Listed below are the gap between filled and empty levels and maximum atomic spin moment of 8 phosphorus-doped crystals, as calculated with LDA in VASP. For the crystal structures, a prior relaxation with HSE06 was used.

```
crystal,crystal structure,defect,gap between filled and empty levels (eV),max. spin moment of an atom (μB)
Ca2Ta2O7,Fd-3m,"P-doped, cell of 44 atoms",0.00,0.278
Sr2SnO4,Cmce,"P-doped, cell of 28 atoms",0.12,0.247
TiBi2O5,Cmc2_1,"P-doped, cell of 32 atoms",0.25,0.310
YGaO3,P6_3cm,"P-doped, cell of 30 atoms",0.25,0.237
Ca2Ga2O5,Ima2,"P-doped, cell of 36 atoms",0.27,0.276
CaSnO3,R-3,"P-doped, cell of 40 atoms",0.42,0.328
NbInO4,P2/c,"P-doped, cell of 24 atoms",0.44,0.316
LiC2O2,C2/m,"P-doped, cell of 50 atoms",0.46,0.182
```

Of all entries, P-doped CaSnO3 has the largest maximum atomic spin moment (0.328 μB) and P-doped LiC2O2 the smallest (0.182 μB). In this table, gap between filled and empty levels and maximum atomic spin moment show no clear relation.